We ran r2SCAN calculations in VASP on 10 crystals of space group C2 that contain phosphorus, and the table shows the resulting band gap and density. The mean atomic mass in the table was not calculated but simply worked out from each formula.

\begin{tabular}{lrrr}
\hline
crystal & band gap (eV) & density (g/cm³) & mean atomic mass (u) \\
\hline
Cd2Sn2AsP3 & 0.559 & 4.993 & 78.76 \\
Ga5As2P3 & 1.737 & 4.637 & 59.14 \\
Ta2AsPO10 & 4.162 & 5.690 & 44.84 \\
Ta3NbP4 & 0.000 & 9.982 & 94.96 \\
B5As2P3 & 1.386 & 3.970 & 29.68 \\
Nb4As3P & 0.000 & 7.594 & 78.42 \\
TaNbP2 & 0.000 & 8.801 & 83.95 \\
Nb4AsP3 & 0.000 & 6.857 & 67.43 \\
In5As2P3 & 0.644 & 5.065 & 81.69 \\
Al5As2P3 & 1.835 & 2.932 & 37.77 \\
\hline
\end{tabular}

Crystals with a larger band gap mostly have a lower density, although the trend is not strict. Ta2AsPO10 and B5As2P3 break the pattern: Ta2AsPO10 has the larger band gap of the two (4.162 eV versus 1.386 eV), and still its density (5.690 g/cm³) is higher than that of B5As2P3 (3.970 g/cm³). The series B5As2P3 1.386 eV, Al5As2P3 1.835 eV, Ga5As2P3 1.737 eV, In5As2P3 0.644 eV replaces one element by the next heavier one in its group, but the band gap neither rises nor falls all the way.